Densities of states near the Fermi level for a set of crystals that contain carbon

Below are densities of states near the Fermi level of 7 crystals that contain carbon. They come from PBE calculations run in Elk 10.4.9. Structure relaxation was done separately, with r2SCAN. The mean atomic mass comes directly from the formula, not from the calculations.

```
crystal,DOS within 0.2 eV of the Fermi level (states/eV per atom),mean atomic mass (u)
SiC (rock salt),0.13,20.0
ZrNbCN (P4/mmm),0.37,52.5
Si3Ge3PbC (R3m),0.20,65.2
HfNbCN (P4/mmm),0.35,74.4
TaRuCN (P4/mmm),0.68,77.0
Ta3VC4 (Pmmm),0.40,80.2
TaC (P6_3/mmc),0.44,96.5
```

For the density of states near the Fermi level, SiC marks the low end of the table and TaRuCN the high end. As a tendency, a higher density of states near the Fermi level goes with a higher mean atomic mass. ZrNbCN and Si3Ge3PbC go against the tendency. The density of states near the Fermi level is higher for ZrNbCN, at 0.37 states/eV per atom against 0.20 states/eV per atom. Its mean atomic mass is still lower, at 52.5 u against 65.2 u. The 3 crystals that contain tantalum have a mean density of states near the Fermi level of 0.51 states/eV per atom. The others average 0.26 states/eV per atom.

Calculations of this kind do not show whether all of these crystals can be made. Some exist only on paper.